Minimum optical phonon frequency and mean nearest-neighbour distance of crystals of space group P4/nmm

The minimum optical phonon frequency and mean nearest-neighbour distance of 14 crystals of space group P4/nmm are tabulated below. I obtained them from calculations with vdW-DF-cx, carried out in SIESTA.

```
crystal	min. optical phonon at Γ (cm⁻¹)	mean nearest-neighbour distance (Å)
CsCdSb	32.32	3.239
RbCdSb	39.71	3.206
AgPt	78.35	2.779
HfSiTe	70.25	2.766
HfSiSe	97.78	2.688
PtRu	85.22	2.652
BaSrF4	63.83	2.580
LaFeSi	93.57	2.548
LaBiS2O	28.83	2.544
SrCaF4	80.66	2.429
LiBiSO	70.90	2.403
LiTlSO	-91.88	2.374
GePbO2	35.82	2.199
GeSnO2	48.47	2.184
```

Minimum optical phonon frequency and mean nearest-neighbour distance do not appear to be related in any obvious way here. No crystal in the table exceeds CsCdSb in mean nearest-neighbour distance (3.239 Å), and none falls below GeSnO2 (2.184 Å).

A negative value in this phonon table stands for an imaginary frequency. Where one appears, I take it to mean that the structure is not stable as given.